## Densities of states near the Fermi level, calculated for crystals that contain zirconium

Calculated with LAK in VASP, the densities of states near the Fermi level of 13 crystals that contain zirconium are listed here. Relaxation of the structures was done earlier, with PBE. Mean atomic masses come from the formulas, not from the calculations.

\begin{tabular}{lrrr}
\hline
crystal & structure & DOS within 0.2 eV of the Fermi level (states/eV per atom) & mean atomic mass (u) \\
\hline
Zr3Ti3In2C2 & Pmmm & 0.67 & 67 \\
Zr3Ti3In2C2 & P4mm & 0.58 & 67 \\
Zr2TeN & Pmm2 & 0.53 & 81 \\
ZrTiSi2 & Cmmm & 0.51 & 49 \\
ZrTiN2 & P-6m2 & 0.50 & 42 \\
ZrTiH2 & Pmmm & 0.45 & 35 \\
ZrTaN2 & P4/mmm & 0.40 & 75 \\
Zr4AlGeC2 & P-6m2 & 0.35 & 61 \\
Zr2TiN3 & P-3m1 & 0.35 & 45 \\
ZrHfTiN3 & P3m1 & 0.34 & 60 \\
Zr3Nb2C5 & I4/mmm & 0.26 & 52 \\
Zr2Hf3C2N3 & Cm & 0.22 & 78 \\
ZrSnSe4 & P-4m2 & 0.13 & 88 \\
\hline
\end{tabular}

At the ends of the density of states near the Fermi level range stand ZrSnSe4, with 0.13 states/eV per atom, and Zr3Ti3In2C2 (Pmmm), with 0.67 states/eV per atom. No clear link between density of states near the Fermi level and mean atomic mass appears here. The 7 crystals that contain titanium have a mean density of states near the Fermi level of 0.49 states/eV per atom, the others one of 0.32 states/eV per atom.